All the values in the table below come from calculations, not measurements: HSEsol in the unnamed code was used to work out the maximum gap near the Fermi level and maximum atomic spin moment of 6 point defects in crystals that contain titanium. Note for beginners: the structures were not relaxed with the same method. That step was done beforehand with PBE.

| crystal | crystal structure | defect | max. gap near the Fermi level (eV) | max. spin moment of an atom (μB) |
|---|---|---|---|---|
| MgTiO3 | R-3 | Li-doped, cell of 40 atoms | 4.820 | 0.10 |
| BaTiO3 | P4mm | O vacancy (2-fold site), cell of 39 atoms | 2.649 | 0.18 |
| Mg2TiO4 | spinel | Mg-on-Ti antisite, cell of 28 atoms | 4.104 | 0.42 |
| HfTiO4 | C2/m | Hf vacancy, cell of 35 atoms | 2.207 | 0.49 |
| BaSrTi2O6 | P4mm | Ti vacancy (6-fold site), cell of 29 atoms | 1.070 | 0.57 |
| ZrTiS4 | Pmmn | V-doped, cell of 24 atoms | 0.639 | 1.01 |

The largest maximum gap near the Fermi level in this table is that of Li-doped MgTiO3, 4.820 eV, while the smallest is that of V-doped ZrTiS4, 0.639 eV. As a rule, crystals with a larger maximum atomic spin moment have a smaller maximum gap near the Fermi level, though there are exceptions. Compared with the O vacancy in BaTiO3, the Mg-on-Ti antisite in Mg2TiO4 has the larger maximum atomic spin moment (0.42 μB against 0.18 μB), yet its maximum gap near the Fermi level of 4.104 eV is larger than the 2.649 eV of the O vacancy in BaTiO3.